**Computed densities of states near the Fermi level of crystals that contain titanium**

GPAW calculations at the LDA level provide the densities of states near the Fermi level listed here for 10 crystals that contain titanium. Structures used here come from an earlier relaxation with PBEsol. Unlike the other columns, the mean atomic mass comes directly from the formula.

| crystal | structure | mean atomic mass (u) | DOS within 0.2 eV of the Fermi level (states/eV per atom) |
|---|---|---|---|
| TiCo3 | Cu3Au type | 56 | 1.4 |
| Ti4Ge3C | P-43m | 53 | 0.8 |
| TiMoSi2 | P2_1/m | 50 | 0.6 |
| TiWO4 | Cmmm | 49 | 0.6 |
| ZrTi2Ni2Si3 | Pm | 49 | 1.0 |
| LaTiO3 | R-3c | 47 | 0.5 |
| Ti2MoSi5Ge | Cm | 45 | 0.4 |
| SrZrTi2O6 | P4/mmm | 37 | 0.5 |
| TiC | P6_3mc | 30 | 0.1 |
| TiC | P6_3/mmc | 30 | 0.1 |

In most cases, the crystals whose mean atomic mass is higher also have a higher density of states near the Fermi level. One exception is TiMoSi2: its mean atomic mass is higher than that of ZrTi2Ni2Si3 (50 u against 49 u), yet its density of states near the Fermi level is lower (0.6 states/eV per atom against 1.0 states/eV per atom). A mean density of states near the Fermi level of 0.3 states/eV per atom is found for the 3 crystals that contain carbon, against 0.7 states/eV per atom for the others.